**Crystals that contain lanthanum compared by density and mean nearest-neighbour distance**

The table below gives the calculated density and mean nearest-neighbour distance of 15 crystals that contain lanthanum, obtained with rSCAN in GPAW. The mean atomic mass is not a calculated result but follows from the formula.

| crystal | mean atomic mass (u) | density (g/cm³) | mean nearest-neighbour distance (Å) |
|---|---|---|---|
| LaScNb2O8 (I-4) | 41.5 | 5.5 | 1.94 |
| LaScTa2O8 (I-4) | 56.1 | 7.5 | 1.96 |
| LaYGa2O6 (R32) | 46.3 | 6.7 | 2.04 |
| KLaHfTiO6 (F-43m) | 50.0 | 6.5 | 2.14 |
| LaTaO4 (P-4m2) | 64.0 | 8.5 | 2.16 |
| LaGa6 (Pm-3m) | 79.6 | 4.6 | 2.56 |
| LaAl6 (Pm-3m) | 43.0 | 2.3 | 2.68 |
| LaZn5 (P6/mmm) | 77.6 | 7.3 | 2.70 |
| LaCu2 (P6/mmm) | 88.7 | 7.1 | 2.71 |
| LaS (rock salt) | 85.5 | 5.6 | 2.94 |
| LaP (rock salt) | 84.9 | 5.1 | 3.03 |
| LaAs (rock salt) | 106.9 | 6.0 | 3.10 |
| LaZn (CsCl type) | 102.1 | 6.4 | 3.25 |
| LaBi (rock salt) | 173.9 | 7.8 | 3.33 |
| LaIn3 (Cu3Au type) | 120.8 | 7.4 | 3.37 |

Of these crystals, LaIn3 has the largest mean nearest-neighbour distance, at 3.37 Å, whilst LaScNb2O8 has the smallest mean nearest-neighbour distance, at 1.94 Å. On the whole, the mean atomic mass is higher where the mean nearest-neighbour distance is larger. Not every pair fits. LaAl6 has a mean nearest-neighbour distance of 2.68 Å and LaScTa2O8 one of 1.96 Å, yet the mean atomic mass of LaAl6 (43.0 u) is lower than that of LaScTa2O8 (56.1 u). Some of these crystals exist only on paper, and calculations of this sort do not show which of them can be made.